Point defects in crystals that contain tellurium, density of states near the Fermi level and outward shift of the neighbours

The table below lists density of states near the Fermi level and outward shift of the neighbours for 12 point defects in crystals that contain tellurium, all calculated with PBEsol in VASP.

```
crystal     crystal structure                                       defect  DOS within 0.4 eV of the Fermi level (states/eV per atom)  mean outward shift of neighbours (Å)
PtTe2               CdI2 type                 Pt vacancy, cell of 26 atoms                                                      0.436                                 0.119
GeSb2Te4                 R-3m          Te-on-Sb antisite, cell of 28 atoms                                                      0.467                                 0.050
PtBiTe                  P2_13          Te-on-Bi antisite, cell of 24 atoms                                                      0.480                                -0.040
CdPbTe2                  R-3m          Pb-on-Te antisite, cell of 28 atoms                                                      0.274                                 0.015
SbTe2               CdI2 type          Sb-on-Te antisite, cell of 27 atoms                                                      0.539                                -0.048
AgSbTe2                  R-3m          Ag-on-Sb antisite, cell of 28 atoms                                                      0.329                                -0.084
Sb2Te3                   Immm   Sb vacancy (site 2 of 2), cell of 29 atoms                                                      0.557                                 0.039
PtTeSe                   P3m1          Pt-on-Se antisite, cell of 27 atoms                                                      0.302                                -0.026
GaInTe2                  R-3m          Te-on-In antisite, cell of 28 atoms                                                      0.420                                 0.064
PtTe                     R-3m          Te-on-Pt antisite, cell of 28 atoms                                                      0.466                                 0.211
GaTe                rock salt          Te-on-Ga antisite, cell of 32 atoms                                                      0.388                                 0.131
PdPtTe2Se2               P3m1  Se vacancy (next to 3 Pt), cell of 23 atoms                                                      0.412                                 0.068
```

The Sb vacancy in Sb2Te3 comes out with the highest density of states near the Fermi level, 0.557 states/eV per atom. The lowest density of states near the Fermi level belongs to the Pb-on-Te antisite in CdPbTe2, at 0.274 states/eV per atom. There is no obvious pattern linking outward shift of the neighbours to density of states near the Fermi level among these crystals. The Te-on-Sb antisite in GeSb2Te4 and the Te-on-Pt antisite in PtTe sit side by side in density of states near the Fermi level, at 0.467 states/eV per atom and 0.466 states/eV per atom, but come apart in outward shift of the neighbours, at 0.050 Å and 0.211 Å.